Crystals with the wurtzite structure compared by band gap and lattice parameter c

Below are the band gap and lattice parameter c of 11 crystals with the wurtzite structure, all calculated in VASP 6.6.1 at the revTPSS level.

```
crystal,band gap (eV),c (Å)
BeSe,3.3,6.0045
SiC,2.1,5.0488
CdS,1.3,6.7805
CdTe,0.9,7.5775
SnC,0.7,5.8472
GaAs,0.7,6.5808
SiSn,0.2,6.9747
InN,0.0,5.7516
GeSn,0.0,7.1129
PaN,0.0,6.5575
CuSe,0.0,6.6485
```

Here lattice parameter c and band gap vary without a clear connection. Of all entries, CdTe has the largest lattice parameter c, at 7.5775 Å, while SiC has the smallest, at 5.0488 Å.